The following 9 crystals of two elements are listed with their maximum atomic spin moment and density of states near the Fermi level, as calculated in FLEUR with LDA (VWN). The crystal structures were relaxed beforehand with PBEsol.

```
crystal  structure  max. spin moment of an atom (μB)  DOS within 0.2 eV of the Fermi level (states/eV per atom)
GdAs     rock salt                              6.93                                                      0.109
Co3Ni2        C2/m                              1.64                                                      1.008
CoPt2       I4/mmm                              1.91                                                      1.013
Fe7Mo        Im-3m                              2.33                                                      0.736
GdP      rock salt                              6.94                                                      0.113
TiAg     CsCl type                              0.63                                                      1.270
Co3Pd2        C2/m                              1.81                                                      0.971
Co2Ir    CdI2 type                              1.56                                                      1.365
Co3Pt2        C2/m                              1.74                                                      1.038
```

The density of states near the Fermi level of Co2Ir, 1.365 states/eV per atom, is the highest in the table. That of GdAs, 0.109 states/eV per atom, is the lowest. Crystals with a larger maximum atomic spin moment mostly have a lower density of states near the Fermi level. Against the tendency: maximum atomic spin moment 1.91 μB for CoPt2 and 1.64 μB for Co3Ni2, density of states near the Fermi level 1.013 states/eV per atom and 1.008 states/eV per atom. The density of states near the Fermi level of CoPt2 is thus higher despite its larger maximum atomic spin moment.